# Computed formation energy, density and mean nearest-neighbour distance for crystals of space group R-3m

Listed below are the formation energy, density and mean nearest-neighbour distance of 12 crystals of space group R-3m, as calculated with PET-OMat-S in UPET. Mean atomic masses are derived from the formulas and do not come from the calculations.

\begin{tabular}{lrrrr}
\hline
crystal & formation energy (eV/atom) & density (g/cm³) & mean nearest-neighbour distance (Å) & mean atomic mass (u) \\
\hline
LiVSe2 & -0.884 & 4.808 & 2.618 & 54.0 \\
LiNbN2 & -0.911 & 4.984 & 2.162 & 32.0 \\
CoRuSi4 & -0.352 & 5.366 & 2.331 & 45.4 \\
Zn2SeS & -0.439 & 5.577 & 2.605 & 60.4 \\
Cd4SnS5 & -0.487 & 5.588 & 2.772 & 72.9 \\
LuTlTe2 & -1.016 & 7.690 & 3.164 & 158.6 \\
MnFe2CoNi12 & -0.069 & 8.744 & 2.482 & 58.1 \\
TaMoC2 & -0.264 & 11.543 & 2.212 & 75.2 \\
RhRu4 & 0.082 & 12.150 & 2.665 & 101.4 \\
LaMg2Pt9 & -0.672 & 14.748 & 2.752 & 161.9 \\
Ta2W4Mo & -0.118 & 17.036 & 2.743 & 170.5 \\
W4Mo & -0.008 & 17.154 & 2.754 & 166.3 \\
\hline
\end{tabular}

- At the top end of the mean nearest-neighbour distance range stands LuTlTe2 with 3.164 Å. The bottom end is LiNbN2 with 2.162 Å.
- A higher mean atomic mass usually goes with a larger mean nearest-neighbour distance in this table, with some exceptions.
- Not every pair follows this. TaMoC2 has a higher mean atomic mass than LiVSe2, 75.2 u against 54.0 u, yet its mean nearest-neighbour distance is smaller: 2.212 Å against 2.618 Å.